I computed the volume per atom and minimum optical phonon frequency of 8 crystals of space group Pm-3m at the PBEsol level with ABINIT, and the table below summarizes the values.

| crystal | volume per atom (Å³) | min. optical phonon at Γ (cm⁻¹) |
|---|---|---|
| Na3AuO | 18.776 | 84 |
| Ca3SbN | 22.149 | 108 |
| Y3InO | 21.028 | 115 |
| Hf4O | 17.607 | 118 |
| Sc3GaO | 15.907 | 149 |
| Y3AlO | 20.412 | 151 |
| Sc3InO | 16.948 | 153 |
| Ti4C3N | 9.733 | 296 |

As a rule, though with some exceptions, I find a smaller volume per atom for crystals whose minimum optical phonon frequency is higher. The tendency does not hold for Y3InO and Na3AuO. The minimum optical phonon frequency of Y3InO is higher (115 cm⁻¹, against 84 cm⁻¹ for Na3AuO). Its volume per atom is larger (21.028 Å³, against 18.776 Å³). Ti4C3N has the highest minimum optical phonon frequency in the table, at 296 cm⁻¹, while the lowest minimum optical phonon frequency, 84 cm⁻¹, belongs to Na3AuO.